# Point defects in crystals that contain platinum compared by change in volume per atom and distance to the site's neighbours

Below are 18 point defects in crystals that contain platinum with their change in volume per atom and distance to the site's neighbours. The values come from EAM calculations in LAMMPS 22 Jul 2025.

```json
[
  {"crystal": "Co4PdPt3", "crystal structure": "Cmmm", "defect": "16.7% Ni", "change in volume (%)": -1.76, "mean distance to neighbours (Å)": 2.595},
  {"crystal": "Ni5Pd2Pt", "crystal structure": "P4/mmm", "defect": "12.5% Fe", "change in volume (%)": -1.16, "mean distance to neighbours (Å)": 2.541},
  {"crystal": "Pt", "crystal structure": "fcc", "defect": "Cu-doped, cell of 27 atoms", "change in volume (%)": -1.14, "mean distance to neighbours (Å)": 2.737},
  {"crystal": "Co13Pt3", "crystal structure": "P-6m2", "defect": "Fe-doped, cell of 48 atoms", "change in volume (%)": -0.67, "mean distance to neighbours (Å)": 2.518},
  {"crystal": "PdPt4", "crystal structure": "C2/m", "defect": "3.57% Ni, +0.5% biaxial strain in the (001) plane", "change in volume (%)": -0.65, "mean distance to neighbours (Å)": 2.721},
  {"crystal": "CuPt", "crystal structure": "P3m1", "defect": "16.7% Co", "change in volume (%)": -0.17, "mean distance to neighbours (Å)": 2.607},
  {"crystal": "CoNiPt2", "crystal structure": "Cmmm", "defect": "12.5% Fe", "change in volume (%)": -0.07, "mean distance to neighbours (Å)": 2.622},
  {"crystal": "CuPt7", "crystal structure": "Fm-3m", "defect": "Pd-doped, cell of 32 atoms", "change in volume (%)": -0.06, "mean distance to neighbours (Å)": 2.740},
  {"crystal": "FeCo3Ni3Pt", "crystal structure": "P-4m2", "defect": "Cu-doped, cell of 32 atoms", "change in volume (%)": 0.04, "mean distance to neighbours (Å)": 2.552},
  {"crystal": "Ni7Pt", "crystal structure": "Fm-3m", "defect": "Cu-doped, cell of 32 atoms", "change in volume (%)": 0.16, "mean distance to neighbours (Å)": 2.515},
  {"crystal": "Fe6NiPt", "crystal structure": "Fm-3m", "defect": "Cu-doped, cell of 32 atoms", "change in volume (%)": 0.30, "mean distance to neighbours (Å)": 2.563},
  {"crystal": "Fe3Ni4Pd3Pt2", "crystal structure": "P2/m", "defect": "25% Cu", "change in volume (%)": 0.41, "mean distance to neighbours (Å)": 2.613},
  {"crystal": "FeNi4Pd2Pt", "crystal structure": "P4mm", "defect": "Al-doped, cell of 32 atoms", "change in volume (%)": 0.66, "mean distance to neighbours (Å)": 2.634},
  {"crystal": "Fe4Ni7Pt5", "crystal structure": "P-4m2", "defect": "10% Ag", "change in volume (%)": 1.21, "mean distance to neighbours (Å)": 2.591},
  {"crystal": "FeNi5Pt2", "crystal structure": "P4/mmm", "defect": "10% Pd", "change in volume (%)": 2.83, "mean distance to neighbours (Å)": 2.596},
  {"crystal": "FeCo6Pt7", "crystal structure": "P4/mmm", "defect": "7.14% Pb", "change in volume (%)": 3.02, "mean distance to neighbours (Å)": 2.793},
  {"crystal": "Fe2Ni3Pt3", "crystal structure": "P4mm", "defect": "16.7% Au", "change in volume (%)": 4.14, "mean distance to neighbours (Å)": 2.614},
  {"crystal": "Ni2Pt", "crystal structure": "P-3m1", "defect": "25% Al", "change in volume (%)": 7.52, "mean distance to neighbours (Å)": 2.709}
]
```

At 7.52 %, the change in volume per atom of Ni2Pt with 25% Al is the largest in the table. That of Co4PdPt3 with 16.7% Ni, -1.76 %, is the smallest. No consistent trend connects the distance to the site's neighbours with the change in volume per atom in the table.